For 12 crystals that contain molybdenum, the shear modulus, bulk modulus and elastic constant C11 were calculated with MACE-MPA-0 using MACE. The results are given below.

```
crystal       structure  shear modulus (GPa)  bulk modulus (GPa)  C11 (GPa)
AlNiWMo           F-43m                   39              199.93        229
PtIrMo6            Pm-3                   73              294.74        442
Ru3Mo        Cu3Au type                  167              290.79        457
Ru4WMo3           P-6m2                   84              275.87        380
VMoC2            P4/mmm                  165              349.56        567
VMoSi      half-Heusler                   22              141.15        167
Sr3VMoO7           I4mm                   59              131.91        212
NiMoSi     half-Heusler                   49              195.88        264
NbCrMo2N4         P-3m1                  172              385.11        607
Co4WMo3           P-6m2                   51              244.48        329
TiCu2AgMo          I4mm                   39              133.16        195
MoO2           P4_2/mnm                   68              219.61        253
```

Where the elastic constant C11 is higher, the bulk modulus is usually higher as well. Sr3VMoO7 and VMoSi run against this tendency: Sr3VMoO7 has the higher elastic constant C11 (212 GPa against 167 GPa), yet its bulk modulus is lower (131.91 GPa against 141.15 GPa). NbCrMo2N4 shows the highest elastic constant C11, 607 GPa, while VMoSi shows the lowest elastic constant C11, 167 GPa. These calculations do not establish whether all of the crystals can be made. Some of them exist only on paper.